### Density of states near the Fermi level and Fermi velocity across crystals of two elements, computed values

For 10 crystals of two elements we computed the density of states near the Fermi level and Fermi velocity with LDA in GPAW 26.7.0, and the results are collected in the table. Before these calculations, the structures had already been relaxed with r2SCAN. We list the mean atomic mass as well, but it is fixed by the formula and not computed in these runs.

```
crystal   structure  mean atomic mass (u)  DOS within 0.2 eV of the Fermi level (states/eV per atom)  mean Fermi velocity (×10⁵ m/s)
AlCu3         Fm-3m                 54.41                                                        0.3                          11.913
SiGe      NiAs type                 50.36                                                        0.4                          11.271
InSb           C2/m                118.29                                                        0.5                          11.144
GeSn      NiAs type                 95.67                                                        0.5                           9.816
Pd3Sn        I4/mmm                109.49                                                        0.4                           7.749
BeTe      NiAs type                 68.31                                                        0.2                           5.637
NiTe      NiAs type                 93.15                                                        0.6                           4.976
CrTe      NiAs type                 89.80                                                        0.6                           3.530
AlPd3    Cu3Au type                 86.56                                                        0.8                           3.458
Mn3Ge    Cu3Au type                 59.36                                                        1.6                           1.309
```

Most crystals with a higher density of states near the Fermi level show a lower Fermi velocity, but this holds as a tendency rather than a rule. An example that breaks the trend is InSb, which has a higher density of states near the Fermi level than BeTe (0.5 states/eV per atom and 0.2 states/eV per atom) but a Fermi velocity that is higher (11.144 ×10⁵ m/s and 5.637 ×10⁵ m/s).